# Computed density and volume per atom for crystals of two elements

We calculated the density and volume per atom of 20 crystals of two elements with r2SCAN, using VASP, and list them in the following table.

```json
[
  {"crystal": "LaCd4", "structure": "I4/mmm", "density (g/cm³)": 7.6, "volume per atom (Å³)": 25.63},
  {"crystal": "AuSb4", "structure": "Ccce", "density (g/cm³)": 8.2, "volume per atom (Å³)": 27.58},
  {"crystal": "Mn6O", "structure": "P-31m", "density (g/cm³)": 8.3, "volume per atom (Å³)": 9.93},
  {"crystal": "NbSi", "structure": "NiAs type", "density (g/cm³)": 6.3, "volume per atom (Å³)": 16.05},
  {"crystal": "LiHg3", "structure": "P6_3/mmc", "density (g/cm³)": 11.7, "volume per atom (Å³)": 21.64},
  {"crystal": "Cu3Ag", "structure": "C2/m", "density (g/cm³)": 9.5, "volume per atom (Å³)": 13.02},
  {"crystal": "Rb2S", "structure": "antifluorite", "density (g/cm³)": 2.9, "volume per atom (Å³)": 39.15},
  {"crystal": "Ni7Sb", "structure": "Fm-3m", "density (g/cm³)": 9.5, "volume per atom (Å³)": 11.61},
  {"crystal": "Pd2Mo", "structure": "Immm", "density (g/cm³)": 11.5, "volume per atom (Å³)": 14.86},
  {"crystal": "CoAs2", "structure": "P2_1/c", "density (g/cm³)": 7.5, "volume per atom (Å³)": 15.31},
  {"crystal": "TiW", "structure": "P3m1", "density (g/cm³)": 11.5, "volume per atom (Å³)": 16.69},
  {"crystal": "Ba2O3", "structure": "I4_1md", "density (g/cm³)": 5.6, "volume per atom (Å³)": 19.23},
  {"crystal": "PdSe", "structure": "rock salt", "density (g/cm³)": 8.5, "volume per atom (Å³)": 18.13},
  {"crystal": "LiPd", "structure": "CsCl type", "density (g/cm³)": 7.2, "volume per atom (Å³)": 12.99},
  {"crystal": "CoSe", "structure": "rock salt", "density (g/cm³)": 7.7, "volume per atom (Å³)": 14.81},
  {"crystal": "Al3Cu", "structure": "I4/mmm", "density (g/cm³)": 4.1, "volume per atom (Å³)": 14.69},
  {"crystal": "CrW7", "structure": "C2/m", "density (g/cm³)": 18.2, "volume per atom (Å³)": 15.24},
  {"crystal": "CoAs3", "structure": "Im-3", "density (g/cm³)": 6.8, "volume per atom (Å³)": 17.21},
  {"crystal": "Au2S", "structure": "Pn-3m", "density (g/cm³)": 9.6, "volume per atom (Å³)": 24.48},
  {"crystal": "Pd7W", "structure": "Fm-3m", "density (g/cm³)": 12.9, "volume per atom (Å³)": 14.93}
]
```

Of all entries, Rb2S has the largest volume per atom, at 39.15 Å³, and Mn6O the smallest volume per atom, at 9.93 Å³. Knowing the density of a crystal here says little about its volume per atom. Dividing the mean atomic mass, in u, by the volume per atom, in Å³, and multiplying by 1.6605 yields the density in g/cm³.